Calculated substitution energy and distance to the site's neighbours for point defects in crystals that contain carbon

For 7 point defects in crystals that contain carbon, the substitution energy and distance to the site's neighbours were calculated with MACE-MPA-0, using MACE, and the results are collected in the following table.

```
crystal    crystal structure                      defect  substitution energy (eV)  mean distance to neighbours (Å)
Ti4AlCdC2              P-6m2  Zn-doped, cell of 32 atoms                      0.66                             2.98
Ge7C                   P-43m  As-doped, cell of 32 atoms                     −2.10                             2.53
Zr2CN                  P-3m1   B-doped, cell of 36 atoms                      1.30                             2.39
Hf4CN3                 Pm-3m   O-doped, cell of 32 atoms                     −1.33                             2.34
HfTaNbC3                I4mm   W-doped, cell of 30 atoms                      1.18                             2.24
CN                      Pnnm  Se-doped, cell of 64 atoms                      5.87                             1.82
SiCO4                 C222_1   B-doped, cell of 24 atoms                      2.64                             1.48
```

Of the crystals listed, Se-doped CN has the highest substitution energy, 5.87 eV, and As-doped Ge7C the lowest, −2.10 eV. On the whole, the crystals with the higher substitution energy are those with the smaller distance to the site's neighbours. Zn-doped Ti4AlCdC2 and As-doped Ge7C form an exception: with substitution energy values of 0.66 eV and −2.10 eV, the distance to the site's neighbours of Zn-doped Ti4AlCdC2 (2.98 Å) is larger than that of As-doped Ge7C (2.53 Å). All defects considered are neutral. Their energies are given for atoms exchanged with the pure elements.